Nitrogen vacancies in crystals that contain nitrogen compared by outward shift of the neighbours and defect formation energy

The table lists 9 nitrogen vacancies in crystals that contain nitrogen with their outward shift of the neighbours and defect formation energy. We calculate all values with PBEsol in VASP.

\begin{tabular}{lrrrr}
\hline
crystal & crystal structure & defect & mean outward shift of neighbours (Å) & defect formation energy (eV) \\
\hline
TaNb3N4 & P-6m2 & N vacancy (next to 4 Nb and 2 Ta), cell of 23 atoms & 0.015 & 4.846 \\
TaNbN & P31m & N vacancy (site 2 of 2), cell of 26 atoms & 0.009 & 4.036 \\
ZrHf3N4 & P4/mmm & N vacancy (next to 5 Hf and 1 Zr), cell of 31 atoms & 0.020 & 3.571 \\
ZrNCl & – & N vacancy, sheet, cell of 23 atoms & 0.025 & 3.314 \\
Al3Ga2In3N8 & P3m1 & N vacancy (site 6 of 8), cell of 47 atoms & -0.056 & 2.999 \\
Ga3In2N5 & C2 & N vacancy (site 1 of 3), cell of 29 atoms & -0.001 & 2.877 \\
Ga2PN & P3m1 & N vacancy (site 1 of 3), cell of 35 atoms & 0.044 & 2.870 \\
Si3C3N8 & Pm & N vacancy (site 4 of 8), cell of 41 atoms & 0.225 & 2.145 \\
ZnGeN2 & R3m & N vacancy (next to 1 Ge and 3 Zn), cell of 27 atoms & -0.047 & 1.072 \\
\hline
\end{tabular}

We find no clear link between the outward shift of the neighbours and the defect formation energy in these crystals. The outward shift of the neighbours ranges from -0.056 Å for the N vacancy in Al3Ga2In3N8 to 0.225 Å for the N vacancy in Si3C3N8.